## Calculated minimum direct gaps of crystals of space group Pm

Below are 8 crystals of space group Pm. Their minimum direct gaps were computed at the PBE level with GPAW 26.7.0. Before these calculations, all structures had been relaxed with PBEsol. One column is not a calculated result. The mean atomic mass follows from the formula of each crystal.

```
crystal       mean atomic mass (u)  minimum direct gap (eV)
MgBe3O4                         14                      5.6
HfSi2N4                         42                      2.5
ZrTi2Pb3O9                      64                      2.2
Sc2AlGaCd2O8                    39                      2.1
AlGa2As2P                       58                      1.2
Al5GaSb3As3                     66                      0.6
AlGa2InAs4                      73                      0.6
Ge6Te2Se3S                      80                      0.2
```

- The largest minimum direct gap in the table belongs to MgBe3O4, at 5.6 eV. The smallest belongs to Ge6Te2Se3S, at 0.2 eV.
- Compare any two crystals in the table. In most cases, the one with the higher mean atomic mass has the smaller minimum direct gap.
- An example against the trend is HfSi2N4 compared with Sc2AlGaCd2O8. With 42 u against 39 u, HfSi2N4 has the higher mean atomic mass. Its minimum direct gap, however, is larger: 2.5 eV against 2.1 eV.
- Consider only the 3 crystals that contain oxygen. Their mean minimum direct gap comes to 3.3 eV. The remaining crystals give a mean of 1.0 eV.